## Calculated mean nearest-neighbour distance, formation energy and minimum direct gap of crystals of two elements

Here we collect 17 crystals of two elements and their mean nearest-neighbour distance, formation energy and minimum direct gap. Every value was calculated with r2SCAN, using VASP 6.6.1.

| crystal | mean nearest-neighbour distance (Å) | formation energy (eV/atom) | minimum direct gap (eV) |
|---|---|---|---|
| Sb2Se3 (P2_1/m) | 2.697 | -0.249 | 0.44 |
| K3P (P6_3/mmc) | 3.299 | -0.343 | 0.70 |
| Si5Ge (I-4m2) | 2.365 | 0.006 | 0.79 |
| OsAs2 (Pnnm) | 2.456 | -0.305 | 1.10 |
| Si5Ge (P-6m2) | 2.364 | 0.021 | 1.15 |
| Bi2O3 (P-42_1c) | 2.120 | -1.306 | 2.02 |
| GaO (I4/mmm) | 2.010 | -1.712 | 2.10 |
| B2S3 (P3_121) | 1.803 | -0.391 | 2.56 |
| Al4Br7 (R-3m) | 2.541 | -0.868 | 2.82 |
| SnO2 (I-42d) | 1.947 | -1.429 | 2.94 |
| Ta2O5 (Pbam) | 1.863 | -2.998 | 3.47 |
| NaH (rock salt) | 2.397 | -0.296 | 5.26 |
| LiCl (CsCl type) | 2.819 | -1.771 | 5.83 |
| SiO2 (P6_3/mmc) | 1.603 | -3.038 | 6.05 |
| SrCl2 (Pnnm) | 2.897 | -2.785 | 6.09 |
| SiO2 (C2) | 1.613 | -2.990 | 6.54 |
| Al2O3 (R-3) | 1.846 | -3.294 | 6.95 |

The formation energy ranges from -3.294 eV/atom for Al2O3 up to 0.021 eV/atom for Si5Ge (P-6m2). On the whole, the formation energy and the minimum direct gap move in opposite directions: a higher formation energy tends to come with a smaller minimum direct gap. The trend breaks for NaH and Bi2O3. NaH has a formation energy of -0.296 eV/atom and Bi2O3 one of -1.306 eV/atom, yet the minimum direct gap is 5.26 eV for NaH and 2.02 eV for Bi2O3, so larger for NaH. The 7 crystals that contain oxygen have a mean formation energy of -2.395 eV/atom, the others one of -0.698 eV/atom.